# Calculated linear thermal expansion coefficient at 300 K, heat capacity at 300 K, Grüneisen parameter and shear modulus of crystals of space group I-42d

The following table covers 12 crystals of space group I-42d. The linear thermal expansion coefficient at 300 K, heat capacity at 300 K, Grüneisen parameter and shear modulus given there were calculated in VASP with PBEsol.

| crystal | linear thermal expansion at 300 K (×10⁻⁶/K) | isobaric heat capacity at 300 K (J/(K·mol of atoms)) | Grüneisen parameter at 300 K | shear modulus (GPa) |
|---|---|---|---|---|
| CuBO2 | 9.45 | 16 | 1.94 | 77 |
| NaPN2 | 7.01 | 16 | 1.13 | 86 |
| BeSnP2 | 4.45 | 20 | 0.60 | 51 |
| MgGeP2 | 2.98 | 22 | 0.37 | 30 |
| BeSnAs2 | 5.34 | 22 | 0.65 | 43 |
| BeSnSb2 | 5.48 | 22 | 0.64 | 31 |
| Ga2AsP | 5.22 | 23 | 0.68 | 48 |
| GaAlAs2 | 4.52 | 23 | 0.58 | 41 |
| LiGaSe2 | 9.83 | 23 | 0.69 | 17 |
| Ga2SbP | 5.37 | 23 | 0.67 | 41 |
| GaAlSb2 | 4.65 | 23 | 0.55 | 30 |
| GaCuTe2 | 8.19 | 24 | 0.93 | 27 |

Crystals with a higher heat capacity at 300 K tend, on the whole, to have a lower shear modulus. For Ga2AsP and MgGeP2 the tendency is reversed. The heat capacity at 300 K is 23 J/(K·mol of atoms) for Ga2AsP and 22 J/(K·mol of atoms) for MgGeP2, while the shear modulus is 48 GPa and 30 GPa, so that the shear modulus of Ga2AsP is higher despite its higher heat capacity at 300 K. The shear modulus is highest for NaPN2 and lowest for LiGaSe2, at 86 GPa and 17 GPa.